# Calculated density and volume per atom for crystals that contain aluminium

For this report, 9 crystals that contain aluminium were studied. Their density and volume per atom, as calculated with PET-MAD-S 1.6+D3(BJ) in UPET, are shown in the table. The mean atomic mass in the table is not a result of the calculations. It follows directly from the formula of each crystal.

```
crystal            density (g/cm³)  mean atomic mass (u)  volume per atom (Å³)
AlGa2InSb4 (P3m1)              5.3                 96.04                 30.03
AlIn3Sb2P2 (Cmm2)              5.0                 84.61                 28.17
AlGa4InAs6 (P3m1)              5.1                 72.52                 23.40
AlSbAsP (P3m1)                 3.8                 63.66                 27.46
AlGa2In3P6 (P3m1)              4.3                 58.06                 22.67
Al2Ga3InP6 (R3)                3.7                 46.98                 20.90
Sr2AlSbO6 (Fm-3m)              6.0                 42.00                 11.64
Al2GaBN4 (I-42m)               4.3                 23.82                  9.24
Al2B4PN5 (Amm2)                2.2                 16.52                 12.71
```

- Crystals with a larger volume per atom mostly have a higher mean atomic mass as well, although this is a tendency and not a strict rule.
- AlSbAsP departs from this tendency: its volume per atom is larger than that of AlGa4InAs6 (27.46 Å³ against 23.40 Å³), yet its mean atomic mass is lower (63.66 u against 72.52 u).
- The mean volume per atom is 25.03 Å³ for the 5 crystals that contain indium and 15.26 Å³ for the others.
- The largest volume per atom is found for AlGa2InSb4 and the smallest for Al2GaBN4, with values of 30.03 Å³ and 9.24 Å³.